For 7 point defects in crystals that contain rubidium, outward shift of the neighbours, maximum gap near the Fermi level and maximum shift of a host atom were computed with PBEsol, using Quantum ESPRESSO, and are collected below.

| crystal | crystal structure | defect | mean outward shift of neighbours (Å) | max. gap near the Fermi level (eV) | max. shift of a host atom (Å) |
|---|---|---|---|---|---|
| Rb2KTaO8 | I-42m | O vacancy (site 2 of 2), cell of 23 atoms | -0.967 | 3.2 | 0.967 |
| RbNiCl3 | P6_3/mmc | Ni vacancy, cell of 29 atoms | 0.208 | 0.4 | 0.282 |
| CsRbO | half-Heusler | O vacancy, −0.5% biaxial strain in the (001) plane, cell of 23 atoms | 0.170 | 0.9 | 0.231 |
| RbH | rock salt | H vacancy, cell of 31 atoms | 0.108 | 2.0 | 0.108 |
| CsRbH2 | R-3m | Rb-on-Cs antisite, cell of 28 atoms | -0.086 | 2.3 | 0.087 |
| CsRbNaScF6 | F-43m | Cs-on-Rb antisite, cell of 40 atoms | 0.036 | 7.1 | 0.037 |
| CsRbKCrF6 | F-43m | Cs-on-Rb antisite, cell of 40 atoms | 0.034 | 2.3 | 0.035 |

As a rule, though with exceptions, the maximum gap near the Fermi level is smaller in crystals whose outward shift of the neighbours is larger. An exception is the Cs-on-Rb antisite in CsRbNaScF6 against the Rb-on-Cs antisite in CsRbH2. Its outward shift of the neighbours is larger (0.036 Å against -0.086 Å), yet its maximum gap near the Fermi level is larger (7.1 eV against 2.3 eV). Of all entries, the Cs-on-Rb antisite in CsRbNaScF6 comes out with the largest maximum gap near the Fermi level (7.1 eV) and the Ni vacancy in RbNiCl3 with the smallest maximum gap near the Fermi level (0.4 eV).